Calculations with SevenNet-0, run in SevenNet 0.13.0, supply the elastic constant C13, elastic constant C44, Poisson's ratio and shear modulus of the 21 crystals of space group P-3m1 that contain nitrogen in the table.

| crystal | C13 (GPa) | C44 (GPa) | Poisson's ratio | shear modulus (GPa) |
|---|---|---|---|---|
| Cr2MoN3 | 290 | 69.0 | 0.449 | 33.17 |
| Zr2VCN2 | 230 | 52.8 | 0.407 | 53.72 |
| Hf2CN4 | 120 | 12.7 | 0.406 | 32.03 |
| Hf2VCN2 | 246 | 65.1 | 0.394 | 65.36 |
| ZrWN2 | 269 | 62.9 | 0.386 | 91.83 |
| HfMoN2 | 250 | 77.4 | 0.385 | 72.44 |
| Nb2VCN2 | 258 | 94.1 | 0.383 | 76.21 |
| HfWN2 | 290 | 82.1 | 0.378 | 109.11 |
| Ti4W2CN | 151 | 47.3 | 0.367 | 64.38 |
| Hf2NbCN2 | 254 | 122.0 | 0.357 | 96.05 |
| ZrMo3N4 | 261 | 105.5 | 0.347 | 115.06 |
| Hf2TeN2 | 102 | 56.2 | 0.345 | 50.41 |
| Hf3Mo3C2N4 | 204 | 76.5 | 0.344 | 86.30 |
| Zr2HfN3 | 217 | 121.3 | 0.337 | 97.66 |
| VWN2 | 213 | 119.0 | 0.337 | 136.38 |
| Ti2NbN3 | 217 | 163.7 | 0.330 | 101.24 |
| Hf2TiCN2 | 237 | 160.0 | 0.316 | 128.40 |
| HfTiN2 | 187 | 114.9 | 0.314 | 118.43 |
| Ti5NbN6 | 226 | 183.6 | 0.309 | 122.82 |
| Zr2HfCN2 | 175 | 118.9 | 0.304 | 110.70 |
| Ti3CN2 | 212 | 186.9 | 0.276 | 154.40 |

On the whole, the elastic constant C44 grows with the shear modulus: where the shear modulus is higher, the elastic constant C44 is mostly higher too. Compare ZrMo3N4 with Hf2NbCN2: the shear modulus of ZrMo3N4, 115.06 GPa, exceeds that of Hf2NbCN2, 96.05 GPa, yet the elastic constant C44 of ZrMo3N4, 105.5 GPa, is lower than the 122.0 GPa of Hf2NbCN2. A further exception involves VWN2 and Ti2NbN3. The shear modulus of VWN2 is higher than that of Ti2NbN3 (136.38 GPa versus 101.24 GPa), but the elastic constant C44 of VWN2, at 119.0 GPa, is lower than the 163.7 GPa of Ti2NbN3. Averaged over the 6 crystals that contain titanium, the shear modulus comes to 114.94 GPa, compared with 81.76 GPa for the rest. At the top of the range in shear modulus stands Ti3CN2 with 154.40 GPa. At the bottom stands Hf2CN4 with 32.03 GPa.